Calculated effective hole mass and effective electron mass for single layers

This memo covers 8 single layers. For each one the table gives the effective hole mass and effective electron mass, calculated with PBEsol in VASP.

```
crystal	hole mass (mₑ)	electron mass (mₑ)
GaInSe2	2.7	0.2
Bi2Sb2Te2SeS3	0.3	0.2
Pb8Te3SeS4	0.3	0.2
InSnBiTe4	0.2	0.2
ScGe2SbSe5	0.2	0.3
SnO2	3.5	0.4
PtSnS4	0.5	0.5
Sc2Te2Se	0.2	0.5
```

Knowing the effective hole mass of a crystal in this set tells me little about its effective electron mass. Averaged over the 4 crystals that contain tellurium, the effective hole mass is 0.2 mₑ, against 1.7 mₑ for the rest.